**Defect formation energy, maximum atomic spin moment and maximum gap near the Fermi level across point defects in crystals that contain lithium**

For 8 point defects in crystals that contain lithium I calculated the defect formation energy, maximum atomic spin moment and maximum gap near the Fermi level with LDA, using VASP 6.6.1, and collected the results in the table below.

| crystal | crystal structure | defect | defect formation energy (eV) | max. spin moment of an atom (μB) | max. gap near the Fermi level (eV) |
|---|---|---|---|---|---|
| NaLiNb2O6 | R3 | Li vacancy, cell of 39 atoms | 5.32 | 0.071 | 2.9 |
| NaLi3S2 | Fd-3m | F interstitial, cell of 25 atoms | -2.21 | 0.103 | 3.0 |
| Li2TaSbO6 | R3 | Li vacancy (site 1 of 2), cell of 39 atoms | 5.53 | 0.116 | 3.2 |
| LiNbO3 | R3c | F interstitial, cell of 41 atoms | 0.19 | 0.347 | 2.2 |
| Li3ClO | Pm-3m | Cl vacancy, cell of 39 atoms | 4.86 | 0.013 | 2.5 |
| LiAsO3 | R-3 | Li vacancy, cell of 39 atoms | 6.06 | 0.072 | 3.8 |
| LiAlO2 | R-3m | F interstitial, cell of 29 atoms | 2.23 | 0.414 | 5.1 |
| Li2TaNbO6 | R3 | Nb vacancy, cell of 39 atoms | 18.93 | 0.781 | 2.4 |

The maximum atomic spin moment ranges from 0.013 μB for the Cl vacancy in Li3ClO up to 0.781 μB for the Nb vacancy in Li2TaNbO6. Sorting by defect formation energy doesn't put the maximum atomic spin moment values in any recognisable order for this table. The mean maximum atomic spin moment is 0.400 μB for the 3 crystals that contain niobium and 0.144 μB for all the others. Note on conventions: neutral defects only, and energies relative to the pure elements as the source or sink of atoms.